## Computed mean nearest-neighbour distance, work function and surface energy of films that contain palladium

Using VASP 6.6.1 with PBEsol, we calculated the mean nearest-neighbour distance, work function and surface energy of 10 films that contain palladium. Here are the numbers.

| crystal | crystal structure | film | mean nearest-neighbour distance (Å) | work function (eV) | surface energy (J/m²) |
|---|---|---|---|---|---|
| Rb2Pd3Se4(010) | Fddd | 5.5 Å | 2.614 | 3.6 | 0.7 |
| Mg3Pd(111) | Cu3Au type | 9.6 Å | 2.811 | 4.1 | 0.9 |
| Ag2PdSn(11-20) | P3m1 | 4.6 Å | 2.688 | 4.5 | 0.9 |
| In3NiPd(11-20) | P3m1 | 6.7 Å | 2.649 | 4.4 | 1.0 |
| CaPd2Si2(100) | I4/mmm | 4.2 Å | 2.487 | 4.1 | 1.3 |
| PdPtSiGe(100) | Pmn2_1 | 5.4 Å | 2.405 | 4.7 | 1.5 |
| AuPd2(001) | Cmcm | 4.0 Å | 2.717 | 5.3 | 1.7 |
| ScPd3(111) | Cu3Au type | 6.8 Å | 2.749 | 4.6 | 1.8 |
| CuPd3(100) | I4/mmm | 3.8 Å | 2.586 | 5.2 | 1.9 |
| NiPd(001) | C2/m | 8.6 Å | 2.494 | 5.0 | 2.1 |

There is a tendency for a higher surface energy to come with a larger work function, with some exceptions. The trend does not hold for CaPd2Si2(100) and Ag2PdSn(11-20). The surface energy is 1.3 J/m² for CaPd2Si2(100) and 0.9 J/m² for Ag2PdSn(11-20), while the work function is 4.1 eV for CaPd2Si2(100), which is smaller than the 4.5 eV of Ag2PdSn(11-20). Looking at the work function, AuPd2(001) comes out on top with 5.3 eV, and Rb2Pd3Se4(010) comes last with 3.6 eV.